# Mean nearest-neighbour distance, formation energy and density in a set of crystals of space group Amm2 that contain oxygen

The mean nearest-neighbour distance, formation energy and density tabulated here were calculated for 6 crystals of space group Amm2 that contain oxygen. The calculations used MACE-MPA-0+D3(BJ) and were run in MACE. Of the quantities tabulated, only the mean atomic mass is obtained from the formula rather than calculated.

```
crystal    mean nearest-neighbour distance (Å)  formation energy (eV/atom)  mean atomic mass (u)  density (g/cm³)
MgSn3O4                                 2.1070                     -1.7108                 55.55              5.3
NaScHf2O6                               2.0446                     -3.2999                 52.09              6.4
BaSrZr2O6                               2.2343                     -3.4509                 50.34              5.6
Zn3CdO4                                 1.9999                     -1.4111                 46.57              5.6
ZnSiO3                                  1.7116                     -2.3351                 28.29              3.6
MgSiAs2O8                               1.7380                     -1.8445                 27.52              4.0
```

Of the crystals listed, BaSrZr2O6 has the largest mean nearest-neighbour distance, at 2.2343 Å, and ZnSiO3 the smallest mean nearest-neighbour distance, at 1.7116 Å. The mean nearest-neighbour distance and the mean atomic mass broadly rise together: entries whose mean nearest-neighbour distance is larger mostly have a mean atomic mass that is higher too. An exception is BaSrZr2O6 compared with MgSn3O4: although the mean nearest-neighbour distance of BaSrZr2O6 is larger (2.2343 Å against 2.1070 Å), its mean atomic mass is lower (50.34 u against 55.55 u).